Here are 7 crystals that contain bismuth with their longitudinal speed of sound, elastic constant C33 and band gap. These values come from PBEsol calculations run in Quantum ESPRESSO. Keep in mind that the mean atomic mass comes from the formula, not from the calculations. Expect the PBEsol band gaps to be somewhat smaller than measured ones.

| crystal | structure | longitudinal speed of sound (km/s) | mean atomic mass (u) | C33 (GPa) | band gap (eV) |
|---|---|---|---|---|---|
| B2BiAs | P-4m2 | 5.4 | 76.38 | 201 | 0.20 |
| AlGaBiP | P3m1 | 4.1 | 84.16 | 114 | 0.00 |
| CoBi | NiAs type | 4.1 | 133.96 | 197 | 0.00 |
| Al4Bi3As | P-4m2 | 3.8 | 101.22 | 70 | 0.00 |
| RbBiS2 | R-3m | 3.7 | 89.64 | 69 | 1.32 |
| KMgBi | P4/nmm | 3.0 | 90.79 | 33 | 0.46 |
| LiBiF6 | R-3 | 2.7 | 41.24 | 49 | 2.82 |

There is a general tendency for the elastic constant C33 to be higher when the longitudinal speed of sound is higher, but it is a tendency, not a strict rule. For KMgBi and LiBiF6, the longitudinal speed of sound is 3.0 km/s and 2.7 km/s, and the elastic constant C33 is 33 GPa and 49 GPa. Here the crystal with the higher longitudinal speed of sound has the lower elastic constant C33, against the tendency. In this set, B2BiAs has the highest elastic constant C33, 201 GPa, and KMgBi the lowest, 33 GPa.